### Crystals of space group P4/mmm: mean nearest-neighbour distance, formation energy and density

The mean nearest-neighbour distance, formation energy and density of 15 crystals of space group P4/mmm were calculated with SevenNet-l3i5 in SevenNet 0.13.0 and are listed below. The mean atomic mass follows directly from the formula and was not calculated.

| crystal | mean nearest-neighbour distance (Å) | formation energy (eV/atom) | mean atomic mass (u) | density (g/cm³) |
|---|---|---|---|---|
| TaAl | 2.8690 | −0.2801 | 104.0 | 10.3 |
| InCu6Sn | 2.7261 | 0.0216 | 76.9 | 8.9 |
| ZrNb2Pb3O9 | 2.2321 | −2.0714 | 69.5 | 8.1 |
| Ti2Pb2O5 | 2.1503 | −2.0573 | 65.6 | 7.5 |
| Ba3ZrSn2O9 | 2.2686 | −2.5406 | 59.0 | 6.6 |
| ZrVN2 | 2.2049 | −1.2429 | 42.5 | 6.5 |
| TiNbCN | 2.1862 | −1.0782 | 41.7 | 6.5 |
| NaLaTa2O7 | 2.1213 | −2.8574 | 57.8 | 6.3 |
| La2YAlO6 | 2.1240 | −3.0598 | 49.0 | 5.9 |
| Sn4Se3S | 2.9674 | −0.4207 | 93.0 | 5.7 |
| SrTi2SnO6 | 2.1362 | −2.6622 | 39.8 | 5.4 |
| CsLaNb2O7 | 2.1428 | −2.7616 | 51.8 | 5.2 |
| ZrSiGe2O6 | 2.0023 | −1.7737 | 36.1 | 4.9 |
| AlInP2 | 2.6524 | −0.1038 | 50.9 | 4.5 |
| SrMgF4 | 2.3038 | −3.5982 | 31.3 | 3.8 |

The density tends to be higher where the mean atomic mass is higher. An exception: the mean atomic mass of Sn4Se3S is higher than that of Ba3ZrSn2O9 (93.0 u against 59.0 u), but its density is lower (5.7 g/cm³ against 6.6 g/cm³). Density is mean atomic mass over volume per atom. For Sn4Se3S the denominator is 27.076 Å³, for Ba3ZrSn2O9 it is 14.930 Å³, and this difference outweighs the heavier atoms of Sn4Se3S. Hence Sn4Se3S is less dense than Ba3ZrSn2O9.